For 12 crystals of four elements, the table reports formation energy and longitudinal speed of sound as obtained from calculations with PET-OMAD-S. These calculations were carried out in UPET.

<table>
<tr><th>crystal</th><th>structure</th><th>formation energy (eV/atom)</th><th>longitudinal speed of sound (km/s)</th></tr>
<tr><td>ZnAg2GeTe4</td><td>I-4</td><td>-0.111</td><td>3.37</td></tr>
<tr><td>Mg2AlGaAu4</td><td>P-3m1</td><td>-0.485</td><td>3.77</td></tr>
<tr><td>Zn2CdSe2S</td><td>Cm</td><td>-0.667</td><td>4.24</td></tr>
<tr><td>ZrHfTi2S8</td><td>C2/m</td><td>-1.457</td><td>4.44</td></tr>
<tr><td>Zn2GaAgS4</td><td>Pmn2_1</td><td>-0.671</td><td>4.92</td></tr>
<tr><td>ZrHfPd2Si4</td><td>Pm</td><td>-0.584</td><td>5.00</td></tr>
<tr><td>Ti2TaNbRu4</td><td>P4/mmm</td><td>-0.493</td><td>5.49</td></tr>
<tr><td>Al7InAs3P5</td><td>Cm</td><td>-0.468</td><td>6.20</td></tr>
<tr><td>ZnGa2SnN4</td><td>Pm</td><td>-0.301</td><td>6.43</td></tr>
<tr><td>Ta2NbCN2</td><td>Pm</td><td>-0.961</td><td>6.45</td></tr>
<tr><td>ZrTiMo2Si8</td><td>Pm</td><td>-0.485</td><td>6.69</td></tr>
<tr><td>ZrHf2Ti2N5</td><td>C2/m</td><td>-1.925</td><td>6.88</td></tr>
</table>

The table shows no clear relation between the longitudinal speed of sound and the formation energy. Crystals that contain hafnium number 3 in this table. Their mean formation energy is -1.322 eV/atom, compared with -0.516 eV/atom for the others.